Computed values of minimum direct gaps for crystals that contain oxygen

In the table that follows, 12 crystals that contain oxygen are listed together with their minimum direct gaps, as calculated with revPBE+D3(BJ) in Quantum ESPRESSO 7.5. The crystal structures had been relaxed beforehand with PBEsol. No calculation enters the mean atomic mass, which is fixed by the formula of each crystal.

| crystal | structure | minimum direct gap (eV) | mean atomic mass (u) |
|---|---|---|---|
| SiO2 | P3_121 | 6.4 | 20.0 |
| Ba2ZnO3 | C2/c | 3.1 | 64.7 |
| Zn2Al3GaO8 | Cm | 2.5 | 29.2 |
| SnO2 | P3_221 | 2.0 | 50.2 |
| SiGeO4 | I4_1md | 3.2 | 27.5 |
| CaZnO2 | P3m1 | 2.5 | 34.4 |
| SiO2 | rutile | 5.5 | 20.0 |
| Na2Li2SeO | R-3m | 1.4 | 25.8 |
| SiO2 | P4_12_12 | 5.9 | 20.0 |
| SiO2 | P3_221 | 6.3 | 20.0 |
| SiGeO4 | P2_1/c | 3.0 | 27.5 |
| SiO2 | I4_1/amd | 7.0 | 20.0 |

The mean atomic mass and the minimum direct gap are broadly related in the opposite sense, a higher mean atomic mass usually going with a smaller minimum direct gap. The tendency does not hold for Ba2ZnO3 and Na2Li2SeO. Here Ba2ZnO3 has the higher mean atomic mass (64.7 u, against 25.8 u for Na2Li2SeO), but its minimum direct gap, 3.1 eV, is larger than the 1.4 eV found for Na2Li2SeO.